Band gaps of crystals that contain gallium

The table below lists the band gaps of 14 crystals that contain gallium, calculated with HSEsol in VASP. All structures had been relaxed with PBE+D3(BJ) before these calculations were made. The mean atomic mass follows from the formula alone and is not computed.

| crystal | band gap (eV) | mean atomic mass (u) |
|---|---|---|
| AlGa2B3N6 (P-6) | 3.791 | 23.6 |
| GaCuCl4 (C2/m) | 2.280 | 45.8 |
| GaInS2 (P6_3mc) | 1.807 | 62.2 |
| Ga4Se3S (P3m1) | 1.679 | 68.5 |
| GaSe (P-6m2) | 1.564 | 74.3 |
| Al2GaInTeSe3 (Cm) | 1.561 | 75.4 |
| AlGa2InSe4 (P3m1) | 1.439 | 74.6 |
| Ga4TeSe2S (P3m1) | 1.292 | 74.6 |
| AlGaIn2TeSe3 (Cm) | 1.280 | 86.4 |
| GaInSe2 (P-3m1) | 1.116 | 85.6 |
| GaIn3Se3S (P3m1) | 1.077 | 85.4 |
| GaIn3TeSe3 (Cm) | 0.887 | 97.3 |
| GaInTe2 (R3m) | 0.521 | 109.9 |
| Ga5In3Te3Se5 (P3m1) | 0.517 | 91.9 |

Of all entries, AlGa2B3N6 has the largest band gap (3.791 eV) and Ga5In3Te3Se5 the smallest (0.517 eV). A higher mean atomic mass mostly goes with a smaller band gap in this table. The trend does not hold for every pair. AlGaIn2TeSe3 has the higher mean atomic mass (86.4 u against 85.4 u), yet its band gap is larger than that of GaIn3Se3S (1.280 eV against 1.077 eV). The mean band gap is 1.134 eV over the 9 crystals that contain indium and 2.121 eV over the rest.